## The distance to the site's neighbours and substitution energy of nitrogen-doped crystals

The following table holds results for 13 nitrogen-doped crystals, namely their distance to the site's neighbours and substitution energy. These were computed with PBE in Quantum ESPRESSO.

| crystal | crystal structure | defect | mean distance to neighbours (Å) | substitution energy (eV) |
|---|---|---|---|---|
| GeO2 | P3_121 | N-doped, cell of 27 atoms | 1.85 | 4.5 |
| SiC | R3m | N-doped, cell of 40 atoms | 1.93 | 0.0 |
| Ta2O5 | Cmmm | N-doped, cell of 28 atoms | 1.95 | 4.6 |
| TiO2 | I4_1/amd | N-doped, +2.4% biaxial strain in the (001) plane, cell of 30 atoms | 2.02 | 4.9 |
| Si4GeC | Cm | N-doped, cell of 36 atoms | 2.05 | -0.4 |
| Si2GeC | P6_3mc | N-doped, cell of 32 atoms | 2.07 | 0.0 |
| ZrHfO4 | P-4m2 | N-doped, cell of 24 atoms | 2.10 | 5.5 |
| Ge3C | P3m1 | N-doped, cell of 36 atoms | 2.18 | -0.3 |
| HfMoC | P3m1 | N-doped, cell of 27 atoms | 2.20 | -1.2 |
| TiNbC2 | R-3m | N-doped, cell of 28 atoms | 2.22 | -1.3 |
| ZrC | rock salt | N-doped, cell of 32 atoms | 2.35 | -2.1 |
| Zr2Ge2PCl | P4mm | N-doped, cell of 24 atoms | 2.58 | 1.6 |
| La2O3 | P-3m1 | N-doped, cell of 30 atoms | 2.78 | 5.2 |

The largest distance to the site's neighbours in the table belongs to N-doped La2O3 (2.78 Å), and the smallest to N-doped GeO2 (1.85 Å). In this table, the substitution energy and the distance to the site's neighbours show no clear relation to each other.